For 8 point defects in crystals that contain tellurium, we calculated the change in volume per atom, distance to the site's neighbours and maximum gap near the Fermi level with PBEsol, using CP2K 2026.2. The results are collected in the table below.

```
crystal,crystal structure,defect,change in volume (%),mean distance to neighbours (Å),max. gap near the Fermi level (eV)
PbTe,rock salt,"Lu-doped, cell of 32 atoms",-0.8,3.08,0.80
CdTe,wurtzite,5.56% Ge,-1.2,2.64,0.36
ZnTe,zinc blende,6.25% Cl,-0.2,2.62,0.87
SnTe,rock salt,12.5% S,-1.9,3.07,0.24
ZnCdTe2,P-4m2,"Ga-doped, cell of 32 atoms",0.1,2.76,0.47
Sn2Pb4Te5Se,P3m1,"Ge-doped, cell of 36 atoms",-1.0,3.12,0.29
Cd4Te3Se,P-43m,"I-doped, cell of 32 atoms",2.8,3.10,0.50
VAg3Te4,P-43m,25% Bi,-2.7,2.78,0.31
```

As a rule, though not a strict one, the maximum gap near the Fermi level increases along with the change in volume per atom. Compare Ga-doped ZnCdTe2 and Lu-doped PbTe. Ga-doped ZnCdTe2 has the larger change in volume per atom, 0.1 % against -0.8 %, yet the maximum gap near the Fermi level of Ga-doped ZnCdTe2, at 0.47 eV, is smaller than the 0.80 eV of Lu-doped PbTe. Another case runs against the tendency as well. Although the change in volume per atom of I-doped Cd4Te3Se (2.8 %) is larger than that of ZnTe with 6.25% Cl (-0.2 %), the maximum gap near the Fermi level of I-doped Cd4Te3Se is smaller than that of ZnTe with 6.25% Cl, with 0.50 eV against 0.87 eV. The change in volume per atom ranges from -2.7 % for VAg3Te4 with 25% Bi to 2.8 % for I-doped Cd4Te3Se. The mean change in volume per atom is 0.6 % among the 3 entries that contain cadmium and -1.3 % among those that do not.